Calculations with MACE-MPA-0 in MACE 0.3.16 were carried out for 9 crystals of four elements, and the resulting mean nearest-neighbour distance, elastic constant C13, elastic constant C44 and elastic constant C12 are collected below.

```
crystal             mean nearest-neighbour distance (Å)  C13 (GPa)  C44 (GPa)  C12 (GPa)
ZrNbSi2O8 (I-4)                                    1.75     145.42         88        162
YbLaTi2O6 (P4/mmm)                                 2.10     111.73         60        113
Ba2NbAlO6 (P4/mmm)                                 2.16      96.51        107         93
Ba3Ta2SnO9 (P-3m1)                                 2.20      81.05         35         74
Sr2ZrHfO6 (P4/mmm)                                 2.25      77.39         77         77
Ba2ScBiO6 (P4/mmm)                                 2.28      53.41         58         47
YNbBe2Si2 (P-3m1)                                  2.38      68.89        135         55
FeMoSbP (P3m1)                                     2.42     103.48         75         66
Na6IClO2 (P4/mmm)                                  2.53      15.44         21         16
```

On the whole, the elastic constant C12 is lower where the mean nearest-neighbour distance is larger, although the tendency is not strict. One departure from this is found for FeMoSbP compared with Ba2ScBiO6. The mean nearest-neighbour distance is larger for FeMoSbP (2.42 Å against 2.28 Å), but the elastic constant C12 is higher (66 GPa against 47 GPa). Values of the mean nearest-neighbour distance range from 1.75 Å for ZrNbSi2O8 to 2.53 Å for Na6IClO2.